**Table of maximum gap near the Fermi level, change in volume per atom and distance to the site's neighbours for point defects in crystals that contain germanium**

This table holds calculated maximum gap near the Fermi level, change in volume per atom and distance to the site's neighbours for 8 point defects in crystals that contain germanium, obtained with r2SCAN+rVV10 in VASP.

```
crystal     crystal structure                      defect  max. gap near the Fermi level (eV)  change in volume (%)  mean distance to neighbours (Å)
CdCu2GeS4              Pmn2_1                    6.25% Br                                 0.6                 2.341                           2.6493
Ge2SeS                     Pm                      25% As                                 0.7                -2.164                           2.4963
GeSb2Te2S2                R3m  Cu-doped, cell of 28 atoms                                 0.2                 0.105                           3.0206
GeS                      Pnma                    6.25% Si                                 0.4                -0.701                           2.5180
GeSb2S4                   R3m  Se-doped, cell of 28 atoms                                 0.3                 1.108                           2.7760
GeSb2Te4                  R3m                     6.25% I                                 0.2                 1.219                           3.2392
GeSe                     Pnma                    6.25% Pt                                 0.8                -1.151                           2.4374
GeBi2Se4                  R3m  Sb-doped, cell of 28 atoms                                 0.4                 1.560                           2.7168
```

A larger distance to the site's neighbours tended to go with a smaller maximum gap near the Fermi level. This did not hold for CdCu2GeS4 with 6.25% Br and GeS with 6.25% Si. CdCu2GeS4 with 6.25% Br had a larger distance to the site's neighbours (2.6493 Å, against 2.5180 Å for GeS with 6.25% Si), and yet its maximum gap near the Fermi level was larger: 0.6 eV against 0.4 eV. The smallest distance to the site's neighbours in the table belonged to GeSe with 6.25% Pt (2.4374 Å), the largest to GeSb2Te4 with 6.25% I (3.2392 Å).